The table lists the electronic permittivities of 10 crystals that contain nitrogen, calculated with PBE in VASP 6.6.1. All structures had first been relaxed, using PBEsol. The mean atomic mass needs no calculation beyond the formula.

| crystal | structure | electronic relative permittivity | mean atomic mass (u) |
|---|---|---|---|
| Si2CN4 | P2_1/m | 4.753 | 17.7 |
| ScAl2InN4 | P3m1 | 5.877 | 33.7 |
| Sc2InN3 | P-3m1 | 9.386 | 41.1 |
| B3P2N | Cmc2_1 | 8.518 | 18.1 |
| AlN | rock salt | 5.131 | 20.5 |
| GaAlN2 | P4/mmm | 6.440 | 31.2 |
| MgSiN2 | R-3m | 5.108 | 20.1 |
| MgSiN2 | Pna2_1 | 4.325 | 20.1 |
| ScInN2 | R-3m | 8.950 | 46.9 |
| Li2SnN2 | P-3m1 | 6.188 | 32.1 |

The electronic permittivity mostly rises with the mean atomic mass: a higher mean atomic mass tends to mean a higher electronic permittivity. One exception is ScAl2InN4. Its mean atomic mass is higher than that of B3P2N, 33.7 u against 18.1 u, but its electronic permittivity is lower, 5.877 against 8.518. Sc2InN3 has the highest electronic permittivity, 9.386, and MgSiN2 (Pna2_1) the lowest, 4.325.